This entry collects 9 crystals that contain cadmium. For each one, the mean nearest-neighbour distance and density were calculated with PET-OMat-S, and the runs were done in UPET.

\begin{tabular}{lrr}
\hline
crystal & mean nearest-neighbour distance (Å) & density (g/cm³) \\
\hline
CdSnO3 (R-3) & 2.12 & 6.8 \\
Ba2CdHgO4 (P4/mmm) & 2.27 & 6.2 \\
Cd3Hg2Se5 (I-4m2) & 2.69 & 6.2 \\
Ti2CdC (P6\_3/mmc) & 2.36 & 6.0 \\
CdSe (P6\_222) & 2.71 & 6.0 \\
Cd3HgS4 (Cm) & 2.57 & 5.2 \\
CdFe5O8 (F-43m) & 2.07 & 5.2 \\
Cd5Se3S2 (I-4m2) & 2.62 & 5.1 \\
Cd2SeS (Pmc2\_1) & 2.60 & 5.0 \\
\hline
\end{tabular}

The density does not appear to depend in any clear way on the mean nearest-neighbour distance for these crystals.